Table of maximum atomic spin moment and maximum gap near the Fermi level for nitrogen-doped crystals that contain oxygen

I have now computed maximum atomic spin moment and maximum gap near the Fermi level for 17 nitrogen-doped crystals that contain oxygen with PBE, running CP2K 2026.2, and the results are collected in the following table. The starting point was a set of structures relaxed earlier with PBEsol.

| crystal | crystal structure | defect | max. spin moment of an atom (μB) | max. gap near the Fermi level (eV) |
|---|---|---|---|---|
| ScInCu2O4 | C2/m | N-doped, −0.75% biaxial strain in the (001) plane, cell of 32 atoms | 0.206 | 1.0 |
| Ga3PO7 | R3m | N-doped, cell of 33 atoms | 0.555 | 2.9 |
| LiO | P-62m | N-doped, cell of 36 atoms | 0.673 | 1.0 |
| Y2TaNbO8 | P1 | N-doped, cell of 24 atoms | 0.677 | 1.8 |
| SrLi2Nb2O7 | Cmcm | N-doped, cell of 24 atoms | 0.712 | 0.6 |
| Al4SnO8 | C2/m | N-doped, cell of 39 atoms | 0.716 | 2.6 |
| SrTiO3 | P4/mmm | N-doped, +1% biaxial strain in the (001) plane, cell of 30 atoms | 0.746 | 1.0 |
| KLaTi2O6 | Pmm2 | N-doped, cell of 40 atoms | 0.782 | 0.7 |
| LaTaO4 | Cmc2_1 | N-doped, cell of 24 atoms | 0.799 | 1.9 |
| Ta2O5 | Pbam | N-doped, cell of 28 atoms | 0.801 | 1.4 |
| BaSrTi2O6 | Amm2 | N-doped, cell of 30 atoms | 0.804 | 0.8 |
| LaNbO4 | C2/c | N-doped, cell of 24 atoms | 0.811 | 2.2 |
| La2O3 | P-3m1 | N-doped, −1% biaxial strain in the (0001) plane, cell of 30 atoms | 0.872 | 2.5 |
| SiO2 | P4_2/mnm | N-doped, cell of 24 atoms | 0.881 | 4.0 |
| Si3GeO8 | Cmmm | N-doped, cell of 48 atoms | 0.910 | 2.8 |
| VPbO3 | P4mm | N-doped, cell of 30 atoms | 0.985 | 0.4 |
| NiO | R-3m | N-doped, cell of 28 atoms | 1.395 | 0.5 |

Of the crystals in the table, N-doped SiO2 has the largest maximum gap near the Fermi level (4.0 eV) and N-doped VPbO3 the smallest maximum gap near the Fermi level (0.4 eV). I looked for a trend between maximum gap near the Fermi level and maximum atomic spin moment but found none that is clear in these data.